A table of point defects in crystals that contain sulfur with their maximum atomic spin moment and distance to the site's neighbours

The table below lists the maximum atomic spin moment and distance to the site's neighbours of 8 point defects in crystals that contain sulfur, all calculated with PBEsol in the unnamed code.

```
crystal,crystal structure,defect,max. spin moment of an atom (μB),mean distance to neighbours (Å)
Ga2S3,P6_1,"Cd-doped, cell of 30 atoms",0.34,2.5085
MgBe4Se4S,Imm2,"Sb-doped, cell of 50 atoms",0.15,2.5480
SnS2,Fd-3m,6.25% Fe,1.70,2.2978
ZnAg2SnS4,Pmn2_1,"Sb-doped, cell of 32 atoms",0.16,2.6834
Cu2SiS3,Cc,"Fe-doped, cell of 36 atoms",2.93,2.2175
CsCrS2,R-3m,"P-doped, cell of 28 atoms",2.71,2.3510
ZnS,P6_3mc,"As-doped, cell of 32 atoms",0.33,2.5400
MgCdSeS,Pmm2,"As-doped, cell of 32 atoms",0.30,2.6044
```

The distance to the site's neighbours ranges from 2.2175 Å for Fe-doped Cu2SiS3 up to 2.6834 Å for Sb-doped ZnAg2SnS4. Crystals with a larger maximum atomic spin moment mostly have a smaller distance to the site's neighbours. Sb-doped ZnAg2SnS4 and Sb-doped MgBe4Se4S go against the tendency. Although the maximum atomic spin moment of Sb-doped ZnAg2SnS4 is larger (0.16 μB versus 0.15 μB), its distance to the site's neighbours is larger than that of Sb-doped MgBe4Se4S (2.6834 Å versus 2.5480 Å).